Table of mean nearest-neighbour distance, transverse speed of sound and Young's modulus for crystals that contain zinc

The following table contains the calculated mean nearest-neighbour distance, transverse speed of sound and Young's modulus for 10 crystals that contain zinc. All values were obtained with Stillinger-Weber in LAMMPS.

```
crystal      structure  mean nearest-neighbour distance (Å)  transverse speed of sound (km/s)  Young's modulus (GPa)
Zn4SeS3          P-43m                               2.3736                              2.70                  83.96
Zn4CdHgS6           Pm                               2.3760                              2.53                  84.09
Zn3HgSe2S2        Pmm2                               2.4116                              2.30                  79.51
Zn4TeSeS2         Amm2                               2.4197                              2.71                  93.16
Zn4CdTeSe4         R3m                               2.4997                              2.30                  76.01
Zn2TeSe             Pm                               2.5097                              2.40                  83.14
Zn2HgTe3          Imm2                               2.6682                              1.64                  47.49
HgZnTe2            R3m                               2.6784                              1.56                  45.81
Zn3CdHg2Te6         Cm                               2.6892                              1.68                  49.70
ZnCdHgTe3           Cc                               2.6989                              1.64                  47.33
```

Among these crystals, the transverse speed of sound reached its maximum of 2.71 km/s for Zn4TeSeS2 and its minimum of 1.56 km/s for HgZnTe2. In most cases, a higher Young's modulus was accompanied by a higher transverse speed of sound. An exception was Zn4CdHgS6, whose Young's modulus of 84.09 GPa exceeded the 83.96 GPa of Zn4SeS3, while its transverse speed of sound of 2.53 km/s was lower than the 2.70 km/s of Zn4SeS3.